Using CP2K 2026.2, the volume per atom and band gap of 8 crystals of space group Cm that contain phosphorus were calculated with LDA. The results are tabulated below.

```
crystal      volume per atom (Å³)  band gap (eV)
Al7As2P3N2                   17.0          0.855
AlIn5AsPN4                   17.3          0.000
Ga7As2P3N2                   17.5          0.426
Ag2PS4N                      17.7          0.000
Al5GaAs2P4                   20.7          1.495
Ga2AsP                       20.9          1.036
In7As2P3N2                   22.3          0.000
GaIn4BAs3P3                  22.5          0.232
```

Within this set, the volume per atom and the band gap vary without a clear connection. The volume per atom ranges from 17.0 Å³ for Al7As2P3N2 to 22.5 Å³ for GaIn4BAs3P3.